The band gaps of crystals that contain bromine

Using the unnamed code with r2SCAN, the band gaps were calculated for 10 crystals that contain bromine, and the table below gives the values. No calculation is needed for the mean atomic mass, which is given by the formula.

| crystal | structure | band gap (eV) | mean atomic mass (u) |
|---|---|---|---|
| NH4Br | P-43m | 4.8 | 16 |
| K3SBr | Pm-3m | 2.1 | 46 |
| CrBr2 | C2/m | 0.9 | 71 |
| MnBr2 | R-3m | 2.6 | 72 |
| MnBr3 | ReO3 type | 0.0 | 74 |
| NbBr3 | P4/mmm | 0.0 | 83 |
| CdBr2 | P6_3mc | 3.5 | 91 |
| TlBr3 | Cu3Au type | 0.0 | 111 |
| Tl2Br3 | P-3m1 | 0.0 | 130 |
| Tl2Br | cubic Laves | 0.0 | 163 |

A mean band gap of 0.0 eV is found for the 3 crystals that contain thallium, compared with 2.0 eV for the others. Where the mean atomic mass is higher, the band gap is mostly smaller. Compared with CrBr2, CdBr2 has the higher mean atomic mass (91 u against 71 u). Even so, its band gap is larger: 3.5 eV against 0.9 eV.